# Electron affinity, ionisation energy and band gap across films with (110) faces

For 8 films with (110) faces, we calculated the electron affinity, ionisation energy and band gap with PBEsol in VASP, and the results are gathered in the table below. We take the crystal structures as relaxed earlier with LDA.

```
crystal          crystal structure                    film  electron affinity (eV)  ionisation energy (eV)  band gap (eV)
TiO2(110)                   rutile                  12.9 Å                     5.3                   7.383          2.082
SrF2(110)                 fluorite                  12.0 Å                     0.8                   6.483          5.675
RbKCl2(110)                 P4/mmm                  12.5 Å                     1.1                   6.047          4.981
ZrO2(110)                 I4_1/amd                   7.0 Å                     2.5                   5.835          3.334
AlAgTe2(110)                 I-42d                  11.0 Å                     4.0                   5.375          1.366
Zn2Ge2As3P(110)                  –   8 Å, P at the surface                     4.6                   5.044          0.396
ZnGeAs2(110)                     –  8 Å, As at the surface                     4.6                   4.900          0.318
GaAs(110)                     Pa-3                  12.2 Å                     4.4                   4.596          0.214
```

For the band gap, the two extremes are SrF2(110), at 5.675 eV, and GaAs(110), at 0.214 eV. There is a general tendency for the ionisation energy to be higher in crystals whose band gap is larger. Compare RbKCl2(110) with TiO2(110). Although the band gap of RbKCl2(110) (4.981 eV) is larger than that of TiO2(110) (2.082 eV), the ionisation energy of RbKCl2(110) (6.047 eV) is lower than that of TiO2(110) (7.383 eV). If we separate out the 3 crystals that contain arsenic, their band gap averages 0.309 eV. For the rest, the average is 3.488 eV.